Volume per atom and bulk modulus of crystals of space group Im-3m

The volume per atom and bulk modulus of 8 crystals of space group Im-3m were calculated with PBEsol in VASP and are gathered in the table that follows.

| crystal | volume per atom (Å³) | bulk modulus (GPa) |
|---|---|---|
| Al4CoRu3 | 12.781 | 212 |
| MgCd3Ag4 | 18.034 | 92 |
| Al4Co3Ru | 11.803 | 200 |
| Cs4IBr3 | 40.478 | 15 |
| Y4CdHg3 | 24.726 | 71 |
| Al3InNi4 | 12.614 | 164 |
| Nb7Au | 17.253 | 195 |
| Y3Al4Ni | 20.534 | 71 |

The volume per atom ranges from 11.803 Å³ for Al4Co3Ru to 40.478 Å³ for Cs4IBr3. The volume per atom and the bulk modulus largely move against each other, and a lower bulk modulus is found mostly among the crystals whose volume per atom is larger. Among the crystals that break the pattern are Al4CoRu3 and Al4Co3Ru, where a larger volume per atom for Al4CoRu3 (12.781 Å³ against 11.803 Å³) goes with a higher bulk modulus (212 GPa against 200 GPa). The 4 crystals that contain aluminium have a mean volume per atom of 14.433 Å³, while the remaining ones average 25.123 Å³.